Using UPET 0.3.1 with PET-OMat-S, the surface energy and mean nearest-neighbour distance were calculated for 9 films with (10-10) faces, and the results are collected below.

```
crystal,crystal structure,film,surface energy (J/m²),mean nearest-neighbour distance (Å)
BN(10-10),wurtzite,13.2 Å,2.038,1.52
TaVC2(10-10),R-3m,5.3 Å,3.016,1.98
NiPd(10-10),R-3m,6.1 Å,1.663,2.50
TiWGe(10-10),P-62m,12.1 Å,2.099,2.58
TiAgGe(10-10),P-62m,11.7 Å,1.253,2.62
Zn5Au(10-10),P-62m,8.2 Å,0.729,2.62
LaZnNi(10-10),P-62m,12.6 Å,1.018,2.70
AlAg(10-10),P-3m1,10.3 Å,0.777,2.71
AuPt(10-10),R-3m,5.7 Å,1.263,2.73
```

The table shows mean nearest-neighbour distance and surface energy moving in opposite directions: where the mean nearest-neighbour distance is larger, the surface energy is mostly lower. AuPt(10-10) and Zn5Au(10-10) run against this tendency. The mean nearest-neighbour distance of AuPt(10-10) is larger (2.73 Å against 2.62 Å), yet its surface energy is higher (1.263 J/m² against 0.729 J/m²).